### Table of volumes per atom for crystals of space group Pmmn

For 9 crystals of space group Pmmn, the volumes per atom were calculated with PBEsol in GPAW. The results follow. Mean atomic masses are taken from the formulas, not from the calculations.

| crystal | volume per atom (Å³) | mean atomic mass (u) |
|---|---|---|
| Pb2SeS | 26.96 | 131 |
| LiPb | 23.06 | 107 |
| GaInSb2 | 29.64 | 107 |
| ScTaZnAs | 18.18 | 92 |
| LiAuAsCl | 19.79 | 79 |
| HfNbN2 | 10.89 | 75 |
| Al4CuIr | 16.36 | 61 |
| TiAl2 | 16.30 | 34 |
| NaV2O5 | 12.30 | 26 |

Crystals with a larger volume per atom tend to have a higher mean atomic mass as well. Compare TiAl2 and HfNbN2. The volume per atom is larger for TiAl2 (16.30 Å³) than for HfNbN2 (10.89 Å³), while the mean atomic mass is lower for TiAl2 (34 u) than for HfNbN2 (75 u). At the two ends of the range in volume per atom stand GaInSb2, with 29.64 Å³, and HfNbN2, with 10.89 Å³.